For 10 crystals that contain selenium, the minimum direct gaps given here come from r2SCAN calculations run in VASP 6.6.1. Structures used here come from an earlier relaxation with PBE+D3(BJ). Mean atomic masses are taken from the formulas, not from the calculations.

```
crystal	structure	minimum direct gap (eV)	mean atomic mass (u)
HfSe2	CdI2 type	1.70	112
ZrHfSe3S	P3m1	1.23	90
SbAsSe3	R3m	0.37	87
TaInSe2S2	Pm	0.45	86
Ga4TeSe3	P2/m	0.89	80
HfSnSeS3	P3m1	1.50	79
As2Se3	C2/m	0.79	77
HfSn4Se2S8	P3m1	1.45	71
WMo3SeS7	P3m1	1.34	65
Ga2SeS	R3m	1.50	63
```

Sorting by minimum direct gap does not bring the mean atomic masses into any clear order. The minimum direct gap of HfSe2, 1.70 eV, is the largest minimum direct gap listed, while that of SbAsSe3, 0.37 eV, is the smallest minimum direct gap.

These results do not tell whether each crystal can be prepared, and some of the structures exist only on paper.